# Worked example: effective hole mass, minimum optical phonon frequency and effective electron mass of crystals that contain carbon

Using the unnamed code at the PBE level, we computed the effective hole mass, minimum optical phonon frequency and effective electron mass of 6 crystals that contain carbon. The table collects these results.

```json
[
  {"crystal": "Si5GeC6", "structure": "P3m1", "hole mass (mₑ)": 0.60, "min. optical phonon at Γ (cm⁻¹)": 116, "electron mass (mₑ)": 0.44},
  {"crystal": "HfSiC2", "structure": "P6_3mc", "hole mass (mₑ)": 0.40, "min. optical phonon at Γ (cm⁻¹)": 47, "electron mass (mₑ)": 0.33},
  {"crystal": "Si4GeC5", "structure": "R3m", "hole mass (mₑ)": 0.58, "min. optical phonon at Γ (cm⁻¹)": 133, "electron mass (mₑ)": 0.38},
  {"crystal": "ZrSiC2", "structure": "P6_3mc", "hole mass (mₑ)": 0.23, "min. optical phonon at Γ (cm⁻¹)": 46, "electron mass (mₑ)": 0.23},
  {"crystal": "LiC", "structure": "Immm", "hole mass (mₑ)": 1.87, "min. optical phonon at Γ (cm⁻¹)": 287, "electron mass (mₑ)": 0.60},
  {"crystal": "ZrSi4C5", "structure": "R3m", "hole mass (mₑ)": 0.32, "min. optical phonon at Γ (cm⁻¹)": 47, "electron mass (mₑ)": 0.31}
]
```

The minimum optical phonon frequency is highest for LiC, at 287 cm⁻¹, and lowest for ZrSiC2, at 46 cm⁻¹. Compare the effective electron mass with the minimum optical phonon frequency: where one is larger, the other is usually higher too. Compare Si5GeC6 with Si4GeC5. Although Si5GeC6 has the larger effective electron mass of the two (0.44 mₑ against 0.38 mₑ), its minimum optical phonon frequency of 116 cm⁻¹ is lower than the 133 cm⁻¹ of Si4GeC5.